# Crystals that contain silver: minimum optical phonon frequency and density of states near the Fermi level

For 12 crystals that contain silver, the minimum optical phonon frequency and density of states near the Fermi level were calculated with PBEsol, using VASP, and are collected in the table that follows.

\begin{tabular}{lrrr}
\hline
crystal & structure & min. optical phonon at Γ (cm⁻¹) & DOS within 0.2 eV of the Fermi level (states/eV per atom) \\
\hline
Li2AgP & P6\_3/mmc & 33 & 0.08 \\
SrAg2As2 & P4/nmm & 44 & 0.29 \\
CdAgN & P-6m2 & 50 & 0.08 \\
NaAg2 & cubic Laves & 65 & 0.27 \\
Ca2AgPd2 & Immm & 65 & 0.33 \\
LiAg2Sb & Heusler & 82 & 0.12 \\
Ag2AuSn & Heusler & 83 & 0.28 \\
CoAgSn2 & P-3m1 & 113 & 0.65 \\
InCuAgPd & F-43m & 120 & 0.33 \\
Ag3Pd & I4/mmm & 127 & 0.29 \\
AgRu & P4/mmm & 130 & 1.35 \\
TiNi2Ag & Heusler & 158 & 0.94 \\
\hline
\end{tabular}

On the whole, crystals with a higher minimum optical phonon frequency also have a higher density of states near the Fermi level. Consider, as a counterexample, LiAg2Sb and SrAg2As2. The minimum optical phonon frequency is 82 cm⁻¹ for LiAg2Sb and 44 cm⁻¹ for SrAg2As2, whereas the density of states near the Fermi level is 0.12 states/eV per atom and 0.29 states/eV per atom, so the density of states near the Fermi level of LiAg2Sb is lower despite its higher minimum optical phonon frequency.